### Calculated minimum direct gaps for crystals of two elements

The table lists the minimum direct gaps of 6 crystals of two elements, calculated with HISS in the unnamed code. Before these calculations, HSE06 relaxes the crystal structures. The mean atomic mass is not a result of the calculations but follows from the formula.

```
crystal  structure  mean atomic mass (u)  minimum direct gap (eV)
MgF2        rutile                    21                    10.72
HfO2      P4_2/nmc                    70                     7.24
MgS      rock salt                    28                     5.63
MgS       wurtzite                    28                     5.09
HfS2      P4_2/nmc                    81                     1.92
HfSe2     P4_2/nmc                   112                     1.16
```

Of all entries, MgF2 reaches the largest minimum direct gap (10.72 eV), while HfSe2 stays at the smallest (1.16 eV). In most pairs of crystals, the one with the higher mean atomic mass has the smaller minimum direct gap. HfO2 and MgS (wurtzite) go against this tendency: HfO2 has the higher mean atomic mass (70 u against 28 u), yet its minimum direct gap is larger (7.24 eV against 5.09 eV). The mean minimum direct gap is 7.15 eV for the 3 crystals that contain magnesium and 3.44 eV for all others. Along HfO2 7.24 eV, HfS2 1.92 eV, HfSe2 1.16 eV, one element descends its group and the minimum direct gap falls step by step.